In the table, 11 crystals of space group C2/m that contain oxygen are listed together with their electronic permittivity, static permittivity and mean nearest-neighbour distance, obtained from PBEsol calculations performed in the unnamed code. The column of mean atomic mass is given for reference and follows from the formula alone.

```
crystal     electronic relative permittivity  mean atomic mass (u)  static relative permittivity  mean nearest-neighbour distance (Å)
TiSi3O8                                  4.6                  21.7                          26.0                                1.788
Si3SnO8                                  3.8                  27.6                          13.8                                1.806
TiO2                                     6.1                  26.6                          31.7                                1.849
AlGa2Cu3O6                               5.9                  37.8                          10.2                                1.874
NbGaO4                                   4.6                  37.8                          15.8                                1.884
LuNbO4                                   4.4                  55.3                          38.7                                1.957
Al2GaAg3O6                               6.1                  45.3                          11.0                                1.969
Ba2Cu2O3                                 4.6                  64.2                          10.9                                1.980
LaCO                                     4.8                  55.6                          14.5                                2.007
Ca2MgHg3O6                               4.5                  66.9                           8.2                                2.040
Ba2LaTaO6                                4.7                  69.1                          40.1                                2.169
```

The electronic permittivities and mean atomic masses in the table show no consistent connection. For the subset of 3 crystals that contain gallium, the average electronic permittivity amounts to 5.5, whereas the other crystals average 4.7. It cannot be concluded from these calculations that all of the crystals can be prepared, and some of them exist only on paper.